Films with (110) faces: electron affinity and band gap

Below are electron affinity and band gap for 6 films with (110) faces. Every value comes from revPBE calculations done in Quantum ESPRESSO. For the structures, a prior PBE relaxation was used.

```
crystal       crystal structure                     film  electron affinity (eV)  band gap (eV)
AlP(110)                      –    8 Å, P at the surface                    4.21          1.503
CdTe(110)           zinc blende                    9.3 Å                    3.80          1.443
ZnO(110)                      –  10 Å, Zn at the surface                    4.61          1.248
Zn2CdO3(110)                  –  10 Å, Cd at the surface                    4.66          0.452
GaSb(110)           zinc blende                   13.2 Å                    3.95          0.451
Al2SbP(110)                   –   8 Å, Sb at the surface                    4.07          0.206
```

Knowing the band gap of a crystal here says little about its electron affinity. Of all entries, Zn2CdO3(110) comes out with the largest electron affinity (4.66 eV) and CdTe(110) with the smallest electron affinity (3.80 eV).